## Band gap and effective electron mass of crystals that contain magnesium, calculated

Calculated values of band gap and effective electron mass follow for 9 crystals that contain magnesium. Method: WC. Program: GPAW. The crystal structures were relaxed beforehand with r2SCAN. The calculations do not give the mean atomic mass. The formula fixes it.

| crystal | structure | mean atomic mass (u) | band gap (eV) | electron mass (mₑ) |
|---|---|---|---|---|
| MgSnAsP | I2_12_12_1 | 62.23 | 0.82 | 0.08 |
| MgSiAsP | I2_12_12_1 | 39.57 | 1.15 | 0.34 |
| MgZn2SeS2 | P3m1 | 49.69 | 1.56 | 0.15 |
| SrMg2AsP | P4mm | 48.43 | 1.59 | 0.36 |
| Mg4Te3Se | P-4m2 | 69.87 | 2.08 | 0.19 |
| MgHfO3 | P4mm | 50.16 | 2.09 | 0.40 |
| MgZrO3 | P4mm | 32.71 | 2.34 | 0.45 |
| MgGeN2 | I-42d | 31.24 | 2.66 | 0.23 |
| Ba2MgB2O6 | R-3m | 37.87 | 4.72 | 0.50 |

The effective electron mass ranges from 0.08 mₑ for MgSnAsP to 0.50 mₑ for Ba2MgB2O6. Crystals with a larger effective electron mass mostly have a larger band gap as well. MgSiAsP and Mg4Te3Se do not fit. With 0.34 mₑ against 0.19 mₑ, MgSiAsP has the larger effective electron mass. Its band gap, 1.15 eV, is nonetheless smaller than that of Mg4Te3Se, 2.08 eV. The same kind of exception occurs for SrMg2AsP and MgGeN2. SrMg2AsP has the larger effective electron mass, 0.36 mₑ compared with 0.23 mₑ. Its band gap, however, is smaller, 1.59 eV compared with 2.66 eV. The 3 crystals that contain oxygen have a mean effective electron mass of 0.45 mₑ. The others average 0.23 mₑ.